Unnamed-code calculations with PBE give the formation energy, maximum atomic spin moment and volume per atom of the 15 crystals that contain cobalt listed here.

| crystal | structure | formation energy (eV/atom) | max. spin moment of an atom (μB) | volume per atom (Å³) |
|---|---|---|---|---|
| TaNbAl4Co6 | Pmm2 | -0.4246 | 0.756 | 12.79 |
| CoNi3O6 | R3 | -0.8424 | 1.007 | 9.08 |
| Fe2Co3NiP4 | Pmm2 | -0.4851 | 1.105 | 11.68 |
| Al7Co4Ni3 | P3m1 | -0.1312 | 1.415 | 12.85 |
| Fe3Co3P4 | Pmm2 | -0.4485 | 1.505 | 11.72 |
| Co2Ir2C | P4/mmm | 0.3728 | 1.526 | 11.90 |
| CoAu3 | Cu3Au type | 0.2264 | 1.925 | 16.66 |
| Co3Cu2Pt3 | R3m | 0.0067 | 2.004 | 13.32 |
| TaCo2O4 | Imma | -1.5133 | 2.240 | 11.46 |
| Mg2CoGeO4 | R3m | -1.5913 | 2.455 | 10.51 |
| FeCo9 | Amm2 | 0.0181 | 2.503 | 10.95 |
| CoNiF4 | Cmmm | -1.7140 | 2.503 | 11.75 |
| Fe2CoPt | Immm | -0.0425 | 2.813 | 12.82 |
| Fe7Co5Pt2 | Cmmm | -0.0436 | 2.900 | 12.42 |
| Mn2CoO3 | P-3m1 | -1.0374 | 3.998 | 10.43 |

Here the volume per atom does not follow the maximum atomic spin moment in any evident way. The maximum atomic spin moment ranges from 0.756 μB for TaNbAl4Co6 to 3.998 μB for Mn2CoO3.